Crystals of space group C2 that contain oxygen, calculated formation energy and Young's modulus

For 9 crystals of space group C2 that contain oxygen we have calculated the formation energy and Young's modulus with SevenNet-0+D3(BJ), and the runs were done in SevenNet. The results are tabulated below.

| crystal | formation energy (eV/atom) | Young's modulus (GPa) |
|---|---|---|
| LuScSi2O7 | −3.3299 | 169.84 |
| Sn3CO8 | −1.4639 | 91.66 |
| MgZn4CdO6 | −1.6021 | 91.39 |
| MgZn2Cd3O6 | −1.4461 | 71.65 |
| Ge3CO8 | −1.5007 | 66.89 |
| MgZnCd4O6 | −1.3823 | 63.13 |
| Ga3AsP2O12 | −1.9672 | 61.73 |
| Si2GeSnO8 | −2.1880 | 44.14 |
| K2GePbO4 | −1.6812 | 37.57 |

Young's modulus runs from 37.57 GPa for K2GePbO4 up to 169.84 GPa for LuScSi2O7. Young's modulus and formation energy do not appear to be connected in any clear way across these crystals. Averaged over the 3 crystals that contain germanium, the Young's modulus is 49.53 GPa. For the remainder the average is 91.57 GPa.